The table covers 7 crystals that contain phosphorus. Their minimum direct gaps were not measured but calculated, using WC as implemented in Elk. Relaxed structures were taken from prior r2SCAN calculations. The mean atomic mass was worked out from the formula and was not part of the computed results.

| crystal | structure | minimum direct gap (eV) | mean atomic mass (u) |
|---|---|---|---|
| LiMgP | half-Heusler | 2.396 | 20.7 |
| CaLiP | P-62m | 1.322 | 26.0 |
| GaB2As2P | P3m1 | 1.262 | 45.4 |
| AlInAsP | P3m1 | 1.087 | 61.9 |
| Ga2AsP | Pmn2_1 | 0.944 | 61.3 |
| InP | P4_2/mnm | 0.592 | 72.9 |
| Al2InSbP2 | Imm2 | 0.245 | 58.7 |

A larger minimum direct gap tended to go with a lower mean atomic mass in this table. An example that did not follow was AlInAsP against Al2InSbP2. The minimum direct gap was 1.087 eV for AlInAsP and 0.245 eV for Al2InSbP2, yet the mean atomic mass of AlInAsP (61.9 u) was higher than that of Al2InSbP2 (58.7 u). The largest minimum direct gap in the table belonged to LiMgP (2.396 eV), the smallest to Al2InSbP2 (0.245 eV).